For 14 crystals of space group Pmm2, we calculated volume per atom and density with PBE, using GPAW. The results are given in the following table.

```
crystal,volume per atom (Å³),density (g/cm³)
VCrW2N4,9.4,11.7
TaNbWMoN4,10.6,12.0
FeCoNi2,11.1,8.7
NiCu2Ir,12.5,12.5
LaCoSO2,15.2,5.7
ZrHfTa2Si4,17.1,9.0
Mn4TeSe3,20.1,6.0
GeSnPbC,24.2,7.0
KYSO,27.2,2.7
SnPbSeS,28.1,6.5
Na2Ca2SbAs,28.8,3.1
Al3InSb4,31.4,4.5
AlGa2InSb4,31.5,5.1
AlGaIn2Sb4,32.9,5.1
```

There is a general tendency for the volume per atom to be smaller in crystals whose density is higher. An exception is found in AlGa2InSb4 and KYSO. The density is 5.1 g/cm³ for AlGa2InSb4 and 2.7 g/cm³ for KYSO, so AlGa2InSb4 has the higher density, while its volume per atom, 31.5 Å³, is larger than that of KYSO, 27.2 Å³.

The larger volume per atom of AlGa2InSb4 would by itself make it less dense than KYSO. However, its mean atomic mass of 96.0 u, compared with 44.0 u for KYSO, is high enough that AlGa2InSb4 ends up denser. Density is the ratio of these two quantities, so this accounts for the difference completely. If the table is split into the 4 crystals that contain antimony and the remainder, the mean density is 4.5 g/cm³ in the first group and 8.2 g/cm³ in the second.